### Volume per atom, minimum direct gap and density in a set of crystals that contain tellurium

Below are the volume per atom, minimum direct gap and density of 8 crystals that contain tellurium. We calculated them with r2SCAN+D4, using the unnamed plane-wave code.

```
crystal    structure  volume per atom (Å³)  minimum direct gap (eV)  density (g/cm³)
Mg2Zn3Te5        R3m                  30.2                     1.97             4.85
Al4Te2SeS       P3m1                  27.4                     1.75             3.59
CdTe             R3m                  34.8                     1.24             5.72
TeH8C13         P2/c                  11.5                     2.43             1.91
Mg2Cd3Te5      I-4m2                  34.2                     1.86             4.97
TeH3C4        P2_1/c                  13.6                     2.17             2.73
Ga2Te5          I4/m                  31.7                     1.27             5.82
InTe             R3m                  36.3                     0.78             5.54
```

Compare the volume per atom with the minimum direct gap. In most cases the crystal whose volume per atom is larger has the smaller minimum direct gap. Mg2Zn3Te5 is an exception. Its volume per atom is larger than that of Al4Te2SeS (30.2 Å³ against 27.4 Å³). Yet its minimum direct gap is larger: 1.97 eV against 1.75 eV. The minimum direct gap ranges from 0.78 eV for InTe to 2.43 eV for TeH8C13.